Calculated mean nearest-neighbour distance and surface energy across films that contain silver

In what follows, 13 films that contain silver are compared by their mean nearest-neighbour distance and surface energy, all calculated with PET-OMat-S in UPET.

```
crystal         crystal structure    film  mean nearest-neighbour distance (Å)  surface energy (J/m²)
Li2AlAg(110)                F-43m   4.4 Å                                 2.63                    0.8
AgGaS2(110)                 I-42d  10.0 Å                                 2.33                    0.3
LiAg2(0001)                 P-3m1  20.6 Å                                 2.76                    0.5
CoAgSn2(100)               Pmn2_1   3.9 Å                                 2.48                    0.6
AlAg(10-11)                  R-3m  10.2 Å                                 2.71                    0.9
AlAg3(100)                   Pmmn   4.6 Å                                 2.80                    0.7
CuAg(001)                  P4/nmm   7.2 Å                                 2.62                    0.9
NiCu2Ag(100)                I-4m2   3.7 Å                                 2.49                    1.3
Al5Cu3Ag2(010)               C2/m   8.3 Å                                 2.53                    1.1
SrAg2As2(100)              P4/nmm   6.6 Å                                 2.78                    0.6
AgW4(010)                    Fmmm   4.5 Å                                 2.62                    2.3
SrCoAgAs2(100)             P4/nmm   4.4 Å                                 2.55                    0.6
In3Ag5(11-20)               P-3m1   6.2 Å                                 2.91                    0.5
```

Across these crystals, the mean nearest-neighbour distance does not follow the surface energy in any evident way. With 2.3 J/m², AgW4(010) has the highest surface energy in the table, and AgGaS2(110) has the lowest, at 0.3 J/m².